Here are 17 point defects in crystals that contain lanthanum with their maximum shift of a host atom and defect formation energy. Every value comes from a PET-OMat-S calculation run in UPET 0.3.1.

| crystal | crystal structure | defect | max. shift of a host atom (Å) | defect formation energy (eV) |
|---|---|---|---|---|
| LaAu | Cmcm | H interstitial, −0.5% biaxial strain in the (001) plane, cell of 25 atoms | 0.224 | −0.5 |
| LaZn2 | cubic Laves | Zn vacancy, cell of 23 atoms | 0.095 | 1.3 |
| LaRu2Si2 | I4/mmm | Si vacancy, cell of 24 atoms | 0.070 | 4.4 |
| LaLuPt2Bi2 | R3m | Bi vacancy (10-fold site), cell of 23 atoms | 0.183 | 2.7 |
| LaCuSO | P4/nmm | H interstitial, +1% biaxial strain in the (001) plane, cell of 33 atoms | 0.341 | 1.4 |
| LaMgNi4 | F-43m | Mg-on-Ni antisite, cell of 24 atoms | 0.088 | 0.6 |
| LaSbTe | P4/nmm | Sb-on-Te antisite, cell of 24 atoms | 0.027 | 1.7 |
| Cs3La3Si2I4 | Cc | Si vacancy (site 1 of 2), cell of 23 atoms | 0.358 | 2.0 |
| LaInCu2 | Heusler | In-on-La antisite, cell of 32 atoms | 0.842 | 1.1 |
| La2ZnNiSb4 | P-4m2 | Sb-on-Ni antisite, cell of 32 atoms | 0.464 | 2.2 |
| LaB4C2 | P4/mmm | La vacancy, cell of 27 atoms | 0.021 | 1.3 |
| LaAl2Ge2 | P-3m1 | La vacancy, −1.5% biaxial strain in the (0001) plane, cell of 44 atoms | 0.086 | 2.7 |
| LaLuTa2O8 | C2 | Ta interstitial, cell of 25 atoms | 0.337 | 4.7 |
| La2MgZn3Al4 | P-4m2 | Mg-on-Al antisite (site 2 of 3), cell of 30 atoms | 0.067 | 0.5 |
| LaFe4Sb12 | Im-3 | Fe vacancy, cell of 33 atoms | 0.057 | 1.4 |
| LaNdTe6 | – | Nd vacancy, sheet, cell of 31 atoms | 0.145 | 5.5 |
| La2MnSb4 | P-4m2 | La interstitial, cell of 29 atoms | 0.348 | 0.5 |

The In-on-La antisite in LaInCu2 has the largest maximum shift of a host atom in the table, at 0.842 Å, and the La vacancy in LaB4C2 the smallest, at 0.021 Å. Whatever the defect formation energy, the maximum shift of a host atom seems to go its own way in this table. These are neutral defects, and any atom added or removed is exchanged with its pure element.